**Minimum direct gaps for crystals that contain boron**

For 10 crystals that contain boron I ran LAK calculations in VASP. The table shows the resulting minimum direct gaps. Before these calculations, the geometries had already been relaxed with PBE+D3(BJ). The mean atomic mass in the table is taken from the formula and is not a calculation result.

```
crystal          minimum direct gap (eV)  mean atomic mass (u)
AlB7P8 (Imm2)                       0.80                 21.90
AlB7P4N4 (Pmm2)                     0.62                 17.66
InB7P4N4 (Pmm2)                     0.62                 23.15
AlBPN (P-6m2)                       0.71                 20.69
AlBN2 (P-6m2)                       2.62                 16.45
AlB3N4 (Imm2)                       3.44                 14.43
AlB5N6 (P-6m2)                      3.35                 13.76
AlB5N6 (R32)                        4.54                 13.76
AlB7As8 (Imm2)                      0.62                 43.88
AlB7N8 (Imm2)                       3.36                 13.42
```

Crystals with a higher mean atomic mass mostly have a smaller minimum direct gap, though not in every case. It doesn't hold for every pair. For AlB7P8 I get a mean atomic mass of 21.90 u and a minimum direct gap of 0.80 eV, for AlB7P4N4 a mean atomic mass of 17.66 u and a minimum direct gap of 0.62 eV, so AlB7P8 has the higher mean atomic mass but its minimum direct gap is larger.

If you follow one element down its group, AlB7N8 3.36 eV, AlB7P8 0.80 eV, AlB7As8 0.62 eV, the minimum direct gap goes down at each step. Taking only the 4 crystals that contain phosphorus, the average minimum direct gap is 0.69 eV. The remaining crystals average 2.99 eV.